### Table of minimum direct gaps for crystals that contain hafnium

The table lists the minimum direct gaps of 16 crystals that contain hafnium, calculated with revPBE in GPAW 26.7.0. Structural relaxation had been done separately, with PBE. The mean atomic mass was not a calculated result but followed from the formula.

```
crystal    structure  minimum direct gap (eV)  mean atomic mass (u)
SrHfAl2O6        R32                      3.7                  41.6
ZrHfPb2O6        R3m                      3.1                  78.0
HfSiO4          P2_1                      4.9                  45.1
HfTiO4            Pc                      2.9                  48.4
HfO2        I4_1/amd                      4.7                  70.2
HfO2          rutile                      4.0                  70.2
HfO2          Pca2_1                      4.6                  70.2
Sr2HfSnO6       I4/m                      4.0                  56.8
HfTiO4          P2/c                      2.8                  48.4
Zr3HfS8        P-4m2                      0.8                  59.1
Sr2HfPbO6     P4/mmm                      1.8                  65.7
HfO2        P4_2/nmc                      4.8                  70.2
HfO2        fluorite                      3.9                  70.2
KScHf2O6        Amm2                      3.7                  53.7
HfSi2O6           C2                      5.5                  36.7
HfSiO4            C2                      4.9                  45.1
```

In this set, the mean atomic mass did not follow the minimum direct gap in any recognisable pattern.